**Table of lattice parameter a and density: crystals with the rock-salt structure that contain arsenic**

For 12 crystals with the rock-salt structure that contain arsenic, VASP calculations at the PBE level give the lattice parameter a and density shown below. Mean atomic mass comes from the formula, not from the calculations.

```
crystal  a (Å)  density (g/cm³)  mean atomic mass (u)
BeAs      4.83              4.9                 41.97
MnAs      5.15              6.2                 64.93
GaAs      5.40              6.1                 72.32
AgAs      5.44              7.5                 91.40
InAs      5.76              6.6                 94.87
SnAs      5.81              6.6                 96.82
YbAs      5.81              8.4                123.99
SbAs      5.85              6.5                 98.34
CeAs      5.95              6.8                107.52
BiAs      6.04              8.6                141.95
AsI       6.16              5.7                100.91
CsAs      7.37              3.5                103.92
```

Lattice parameter a ranges from 4.83 Å for BeAs to 7.37 Å for CsAs. By and large, the crystals with the higher mean atomic mass are also those with the larger lattice parameter a. YbAs and AsI break the pattern. The mean atomic mass of YbAs is higher (123.99 u against 100.91 u), but its lattice parameter a is smaller (5.81 Å against 6.16 Å).

Volumes from PBE are usually slightly larger than measured ones, which makes densities slightly too low.